The 6 crystals of space group P6_3mc that contain nitrogen below are listed with their volume per atom, density and density of states near the Fermi level, computed by r2SCAN in GPAW. The mean atomic mass is fixed by the formula and does not depend on the calculations.

\begin{tabular}{lrrrr}
\hline
crystal & volume per atom (Å³) & mean atomic mass (u) & density (g/cm³) & DOS within 0.2 eV of the Fermi level (states/eV per atom) \\
\hline
RuMoCN & 10.34 & 55.76 & 8.96 & 0.7 \\
CrRuCN & 9.18 & 44.77 & 8.10 & 0.7 \\
RuWCN & 10.51 & 77.73 & 12.29 & 0.6 \\
TiRuCN & 10.68 & 43.74 & 6.80 & 0.4 \\
CuGeSN & 20.40 & 45.56 & 3.71 & 0.1 \\
AgSnN & 16.42 & 80.20 & 8.11 & 0.0 \\
\hline
\end{tabular}

- Crystals with a higher mean atomic mass tend to have a higher density.
- Counter to this, CuGeSN combines a higher mean atomic mass than CrRuCN (45.56 u against 44.77 u) with a lower density (3.71 g/cm³ against 8.10 g/cm³).
- Volume per atom: 20.40 Å³ for CuGeSN, 9.18 Å³ for CrRuCN. The larger space taken by each atom accounts for the lower density of CuGeSN, despite its heavier atoms.
- Of the crystals listed, RuWCN has the highest density (12.29 g/cm³) and CuGeSN the lowest (3.71 g/cm³).
- Although CrRuCN and CuGeSN nearly agree in mean atomic mass, at 44.77 u and 45.56 u, their values of density are distinct: 8.10 g/cm³ and 3.71 g/cm³.

Calculations of this kind do not show whether all of these crystals can be made. Some of them exist only on paper.